Calculated Poisson's ratio and longitudinal speed of sound for crystals that contain hafnium

The table below contains 14 crystals that contain hafnium. For each of them it gives the Poisson's ratio and longitudinal speed of sound, which were calculated with SevenNet-0+D3(BJ) using SevenNet.

| crystal | Poisson's ratio | longitudinal speed of sound (km/s) |
|---|---|---|
| HfSi2SnO8 (I-4m2) | 0.303 | 7.419 |
| ZrHfGe2O8 (I-4m2) | 0.321 | 6.966 |
| Hf2SiSnO8 (Cmm2) | 0.300 | 6.831 |
| HfGeO4 (Cmmm) | 0.285 | 6.737 |
| Hf4SiGeSn2O16 (Pmmm) | 0.304 | 6.549 |
| ZrHfTiGeO8 (I-4) | 0.381 | 6.483 |
| Ba4Zr2HfPbO12 (I4/mmm) | 0.257 | 5.967 |
| Hf5SiN8 (F-43m) | 0.321 | 5.931 |
| HfSiN2O (Cc) | 0.343 | 5.894 |
| Ba2Hf2S3O3 (Fmmm) | 0.281 | 5.478 |
| Ba2Hf2S5O (I4/mmm) | 0.288 | 4.820 |
| BaHfS3 (cubic perovskite) | 0.300 | 4.650 |
| HfTiSe4 (P2_1) | 0.327 | 3.543 |
| Hf4SN4O (Cm) | 0.223 | 2.550 |

The Poisson's ratio ranges from 0.223 for Hf4SN4O to 0.381 for ZrHfTiGeO8. Comparing the Poisson's ratio with the longitudinal speed of sound across the table, no clear pattern appears. Although Hf5SiN8 and HfTiSe4 are almost equal in Poisson's ratio (0.321 against 0.327), the longitudinal speed of sound of Hf5SiN8 is 5.931 km/s and that of HfTiSe4 is 3.543 km/s.